### Calculated values of maximum zone-centre phonon frequency without LO shift, volume per atom and bulk modulus for crystals of space group P6_3/mmc that contain germanium

The table collects the calculated maximum zone-centre phonon frequency without LO shift, volume per atom and bulk modulus of 11 crystals of space group P6_3/mmc that contain germanium, obtained with PET-OMat-S as implemented in UPET 0.3.1.

```
crystal,"max. phonon at Γ, no LO shift (cm⁻¹)",volume per atom (Å³),bulk modulus (GPa)
Fe3GeC2,603.3,9.8,176.1
GaGeN2,794.7,12.3,131.0
CrNiGe,293.4,12.8,113.9
Nb4GeC3,638.1,13.0,233.6
MnPtGe,223.4,15.4,108.2
YCrGe3,323.1,18.2,108.8
GdCrGe3,307.9,18.5,98.9
YMgGe,304.3,21.8,62.2
YCdGe,186.0,22.5,64.6
La2Ge,149.2,28.4,49.7
Ac3Ge,109.2,35.1,36.5
```

In most cases, the maximum zone-centre phonon frequency without LO shift is higher where the bulk modulus is higher. Counter to the trend, CrNiGe shows a maximum zone-centre phonon frequency without LO shift of 293.4 cm⁻¹, which is lower than the 307.9 cm⁻¹ found for GdCrGe3, even though CrNiGe has the higher bulk modulus (113.9 GPa against 98.9 GPa).